### Calculated net spin moment per atom and band gap of crystals of space group I-4m2 that contain oxygen

The net spin moment per atom and band gap given here for 6 crystals of space group I-4m2 that contain oxygen come from PW91 calculations in SIESTA 5.4.2.

```json
[
  {"crystal": "MnCoCu2O4", "net moment per atom (μB)": 0.672, "band gap (eV)": 0.00},
  {"crystal": "LiCr4AsO8", "net moment per atom (μB)": 0.000, "band gap (eV)": 0.99},
  {"crystal": "Na2MnCoO4", "net moment per atom (μB)": 0.729, "band gap (eV)": 0.00},
  {"crystal": "LiCr4SbO8", "net moment per atom (μB)": 0.000, "band gap (eV)": 1.04},
  {"crystal": "LiCr4BiO8", "net moment per atom (μB)": 0.000, "band gap (eV)": 1.30},
  {"crystal": "Li2MnCoO4", "net moment per atom (μB)": 0.563, "band gap (eV)": 0.00}
]
```

As a rule, the band gap is smaller where the net spin moment per atom is larger.

Measured band gaps are usually larger than those calculated with PW91.